Calculated gap between filled and empty levels and maximum shift of a host atom for point defects in crystals that contain oxygen

Using VASP with r2SCAN, the gap between filled and empty levels and maximum shift of a host atom were calculated for 12 point defects in crystals that contain oxygen. The table shows the results.

| crystal | crystal structure | defect | gap between filled and empty levels (eV) | max. shift of a host atom (Å) |
|---|---|---|---|---|
| HfO2 | I4_1/amd | Hf vacancy, cell of 29 atoms | 0.994 | 0.27 |
| ZrHfO4 | Pc | Hf vacancy, cell of 23 atoms | 0.359 | 0.91 |
| Si3SnO8 | C2 | O vacancy (site 1 of 4), cell of 23 atoms | 3.862 | 0.76 |
| ScBiSO2 | P-6m2 | Sc-on-Bi antisite, cell of 30 atoms | 2.171 | 0.17 |
| Mg2TiSiO6 | R3 | Mg-on-Ti antisite, cell of 40 atoms | 0.000 | 0.10 |
| Si2GeSnO8 | Pm | O vacancy (site 7 of 8), cell of 47 atoms | 3.368 | 0.20 |
| MgAl2Ga2CdO8 | Imm2 | Li interstitial, cell of 29 atoms | 0.000 | 1.27 |
| HfTiO4 | P2_12_12 | Hf-on-Ti antisite, cell of 24 atoms | 3.400 | 0.12 |
| Al3InO6 | R3 | O vacancy (4-fold site), cell of 39 atoms | 3.241 | 0.51 |
| Cd4SiGeO8 | P2/m | Si-on-Cd antisite (site 1 of 2), cell of 28 atoms | 0.000 | 0.51 |
| MgZnO2 | I4_1/amd | O vacancy, cell of 31 atoms | 1.858 | 0.43 |
| PtO2 | Pnnm | O vacancy, cell of 23 atoms | 0.434 | 0.09 |

A mean gap between filled and empty levels of 0.619 eV is found for the 3 crystals that contain magnesium, and one of 1.981 eV for the others. In this table, no clear link between the maximum shift of a host atom and the gap between filled and empty levels can be seen.